**Point defects in crystals that contain titanium and their calculated gap between filled and empty levels and maximum atomic spin moment**

The following values of gap between filled and empty levels and maximum atomic spin moment were obtained from PBEsol+U calculations in SIESTA for 9 point defects in crystals that contain titanium. All calculations use crystal structures that had previously been relaxed with r2SCAN.

| crystal | crystal structure | defect | gap between filled and empty levels (eV) | max. spin moment of an atom (μB) |
|---|---|---|---|---|
| PbTiO3 | P4mm | Re-doped, cell of 40 atoms | 0.33 | 1.997 |
| BaTiSi3O9 | P-6c2 | Li interstitial, cell of 29 atoms | 0.90 | 0.898 |
| CaTiGeO5 | C2/c | Ta-doped, cell of 32 atoms | 0.52 | 0.662 |
| Ti2N2O | Cmc2_1 | P-doped, cell of 30 atoms | 0.50 | 0.646 |
| SrCaTi2O6 | I-42m | Ti vacancy, cell of 39 atoms | 0.00 | 0.407 |
| TiO2 | Pbcn | 25% Ga | 0.07 | 0.383 |
| ZrHfTi2O8 | Cmm2 | Bi-doped, cell of 48 atoms | 0.02 | 0.174 |
| TiSiO4 | F-43m | Al-doped, cell of 24 atoms | 0.00 | 0.132 |
| HfTi4Pb5O15 | Cm | Pb vacancy (site 4 of 5), cell of 24 atoms | 0.00 | 0.001 |

Crystals with a larger maximum atomic spin moment tend to have a larger gap between filled and empty levels as well. One exception concerns Re-doped PbTiO3 and Ta-doped CaTiGeO5. The maximum atomic spin moment is larger for Re-doped PbTiO3 (1.997 μB) than for Ta-doped CaTiGeO5 (0.662 μB), while the gap between filled and empty levels of Re-doped PbTiO3, at 0.33 eV, is smaller than that of Ta-doped CaTiGeO5, at 0.52 eV. A further exception is the Ti vacancy in SrCaTi2O6. Its maximum atomic spin moment of 0.407 μB is larger than the 0.174 μB of Bi-doped ZrHfTi2O8, yet its gap between filled and empty levels, 0.00 eV, is smaller than that of Bi-doped ZrHfTi2O8 (0.02 eV).